**Crystals of three elements: calculated density, volume per atom and minimum direct gap**

Calculated density, volume per atom and minimum direct gap are given below for 16 crystals of three elements. All values were obtained with PBE+D3(BJ) using the unnamed code.

| crystal | density (g/cm³) | volume per atom (Å³) | minimum direct gap (eV) |
|---|---|---|---|
| AuBiBr4 (Cmmm) | 6.15 | 32.66 | 0.53 |
| Sb2TeSe2 (R-3m) | 6.29 | 27.93 | 0.15 |
| In2SeS (P-3m1) | 5.07 | 27.89 | 0.55 |
| AgSbCl4 (C2/m) | 3.80 | 27.03 | 1.64 |
| GaInSe2 (P-6m2) | 5.28 | 26.93 | 0.48 |
| Al4Se3S (P3m1) | 3.29 | 23.77 | 2.23 |
| Sn2SeS3 (C2/m) | 4.87 | 23.46 | 1.09 |
| HfSiO4 (F-43m) | 3.21 | 23.31 | 4.78 |
| MgZnCl4 (C2/m) | 2.94 | 21.80 | 4.54 |
| Zr3HfS8 (P-3m1) | 4.50 | 21.78 | 0.83 |
| HfBrN (Pmmn) | 7.15 | 21.10 | 2.11 |
| W2SeS3 (Cm) | 8.33 | 18.03 | 1.52 |
| Ga3AlN4 (Imm2) | 4.64 | 13.07 | 1.79 |
| GaAlN2 (P-4m2) | 4.72 | 10.97 | 2.79 |
| AlHO2 (Cmc2_1) | 3.11 | 8.00 | 5.46 |
| MgBe3O4 (I-42m) | 3.02 | 7.94 | 5.90 |

AuBiBr4 has the largest volume per atom in the table, at 32.66 Å³, while MgBe3O4 has the smallest, at 7.94 Å³. Crystals with a larger minimum direct gap generally have a smaller volume per atom, though not without exception. Compare HfSiO4 and Ga3AlN4: the minimum direct gap is larger for HfSiO4 (4.78 eV as opposed to 1.79 eV), yet the volume per atom of HfSiO4 is larger, at 23.31 Å³ against 13.07 Å³. Averaged over the 3 crystals that contain oxygen, the volume per atom is 13.08 Å³, compared with 22.80 Å³ for the others.